## Calculated band gaps of crystals of two elements

For 9 crystals of two elements, band gaps were calculated with HSE06@PBE in GPAW 26.7.0 and are tabulated below. The geometries come from an earlier PBE relaxation. Only the mean atomic mass is not a calculated quantity, as it is set by the formula.

| crystal | structure | mean atomic mass (u) | band gap (eV) |
|---|---|---|---|
| CO2 | P6_222 | 14.67 | 8.50 |
| SiO2 | Fd-3m | 20.03 | 7.14 |
| SiO2 | P6_322 | 20.03 | 7.24 |
| AlF3 | R-3c | 20.99 | 9.89 |
| Si4Ge | Cm | 36.99 | 1.13 |
| Si3Ge5 | P3m1 | 55.93 | 0.95 |
| La2O3 | C2/m | 65.16 | 5.37 |
| SnC | P3m1 | 65.36 | 1.41 |
| ZnTe | P6_422 | 96.49 | 0.98 |

The largest band gap belongs to AlF3 (9.89 eV), the smallest to Si3Ge5 (0.95 eV). A higher mean atomic mass mostly goes with a smaller band gap. This does not hold for La2O3 and Si4Ge. Although La2O3 has the higher mean atomic mass (65.16 u against 36.99 u), its band gap of 5.37 eV is larger than the 1.13 eV of Si4Ge. Compared with Si3Ge5, SnC too has a higher mean atomic mass (65.36 u to 55.93 u) and yet a larger band gap (1.41 eV to 0.95 eV). The 4 crystals that contain oxygen have a mean band gap of 7.06 eV, the others one of 2.87 eV.